## Crystals of space group P3m1 that contain copper: density of states near the Fermi level, Fermi velocity and mean nearest-neighbour distance

We compute the density of states near the Fermi level, Fermi velocity and mean nearest-neighbour distance of 6 crystals of space group P3m1 that contain copper with PBE, using CP2K 2026.2, and collect the results in the table.

| crystal | DOS within 0.2 eV of the Fermi level (states/eV per atom) | mean Fermi velocity (×10⁵ m/s) | mean nearest-neighbour distance (Å) |
|---|---|---|---|
| YCuTeO | 0.2 | 2.836 | 2.25 |
| NiCuRu2 | 1.1 | 3.077 | 2.56 |
| InNiCu | 0.5 | 5.661 | 2.57 |
| InCuPd | 0.4 | 8.112 | 2.68 |
| AlCu | 0.3 | 8.182 | 2.58 |
| InCuAg | 0.3 | 10.870 | 2.77 |

NiCuRu2 shows the highest density of states near the Fermi level in the table (1.1 states/eV per atom), while YCuTeO shows the lowest (0.2 states/eV per atom). Sorting by the Fermi velocity leaves the density of states near the Fermi level without any clear pattern.